The table below lists the mean nearest-neighbour distance, minimum direct gap, electron affinity and surface energy of 7 films that contain silicon, as calculated with PBEsol in Quantum ESPRESSO 7.5.

```
crystal         crystal structure    film  mean nearest-neighbour distance (Å)  minimum direct gap (eV)  electron affinity (eV)  surface energy (J/m²)
TiSiGeC(11-20)               P3m1   3.6 Å                               1.9936                      0.2                    3.29                    1.2
TiSiN2O(010)                   Cc   8.7 Å                               1.6939                      1.8                    3.37                    1.6
TiSiC2(11-20)                P3m1   8.1 Å                               1.8759                      1.1                    3.40                    2.1
ZrSiO4(110)                 F-43m   5.8 Å                               1.6727                      1.2                    4.16                    1.4
TiSiO4(100)                  C2/m   4.4 Å                               1.7904                      1.8                    4.25                    1.3
SiO2(110)                   I-42d  10.6 Å                               1.5965                      3.8                    4.41                    2.0
Si3GeO8(010)                 Immm   9.0 Å                               1.7486                      3.0                    4.72                    1.4
```

Looking down the column for mean nearest-neighbour distance, we find the largest value for TiSiGeC(11-20) (1.9936 Å) and the smallest for SiO2(110) (1.5965 Å). There is a tendency for mean nearest-neighbour distance and minimum direct gap to run in opposite directions: a larger mean nearest-neighbour distance generally comes with a smaller minimum direct gap. Compare Si3GeO8(010) with ZrSiO4(110). The mean nearest-neighbour distance of Si3GeO8(010) is 1.7486 Å, that of ZrSiO4(110) 1.6727 Å, and yet the minimum direct gap of Si3GeO8(010) (3.0 eV) is larger than that of ZrSiO4(110) (1.2 eV).